Calculated Poisson's ratio, Young's modulus, transverse speed of sound and lattice parameter b of crystals of space group Immm that contain sulfur

We calculated the Poisson's ratio, Young's modulus, transverse speed of sound and lattice parameter b of 13 crystals of space group Immm that contain sulfur with PET-OMAD-S, using UPET 0.3.1, and the results are listed below.

```
crystal	Poisson's ratio	Young's modulus (GPa)	transverse speed of sound (km/s)	b (Å)
Na2PtS2	0.378	30	1.46	6.6034
La2YS3	0.349	84	2.37	5.7107
La3SeS2	0.349	56	1.85	5.8949
Pb5SeS4	0.299	63	1.76	5.9491
Pb3SeS2	0.298	62	1.74	5.9777
SnPb4S5	0.295	66	1.87	5.8705
Cs2PtS2	0.288	45	1.68	7.3868
Ba5Se4S	0.273	54	2.06	6.5225
Ba3Se2S	0.270	55	2.10	6.4955
MgPb2S3	0.268	81	2.23	5.7604
Sc2TeS2	0.233	80	2.88	5.0628
Ca5Se4S	0.228	83	3.03	5.8238
Mg5Se4S	0.225	107	3.31	5.3981
```

Crystals with a larger lattice parameter b tend to have a lower Young's modulus, though not in every case. Compare La2YS3 with Sc2TeS2: La2YS3 has a larger lattice parameter b (5.7107 Å versus 5.0628 Å), and still its Young's modulus of 84 GPa is higher than the 80 GPa of Sc2TeS2. The lattice parameter b ranges from 5.0628 Å for Sc2TeS2 up to 7.3868 Å for Cs2PtS2.